**Table of minimum direct gap and formation energy for crystals that contain oxygen**

I used Quantum ESPRESSO with PBEsol to calculate the minimum direct gap and formation energy of 8 crystals that contain oxygen. The table collects the results. The column with the mean atomic mass is taken from the formula, not from the calculations.

| crystal | minimum direct gap (eV) | formation energy (eV/atom) | mean atomic mass (u) |
|---|---|---|---|
| KClO4 (P4_2/nmc) | 5.58 | -0.76 | 23.1 |
| In6AsPO8 (P23) | 0.32 | -1.16 | 57.7 |
| K2NbBiO6 (R3) | 1.39 | -1.85 | 47.6 |
| MgNb2O6 (Pbcn) | 3.67 | -2.82 | 34.0 |
| ZrO2 (P3_121) | 4.76 | -3.17 | 41.1 |
| Zr2HfSiO8 (P2/m) | 2.53 | -3.21 | 43.1 |
| BaSr2Ti3O9 (P-3m1) | 2.06 | -3.25 | 40.0 |
| YTaO4 (P2_1/c) | 2.78 | -3.28 | 55.6 |

Where the mean atomic mass is higher, the minimum direct gap tends to be smaller. The tendency does not hold for YTaO4 and BaSr2Ti3O9. The mean atomic mass of YTaO4 is higher (55.6 u against 40.0 u), but its minimum direct gap (2.78 eV) is larger than that of BaSr2Ti3O9 (2.06 eV). The minimum direct gap ranges from 0.32 eV for In6AsPO8 to 5.58 eV for KClO4.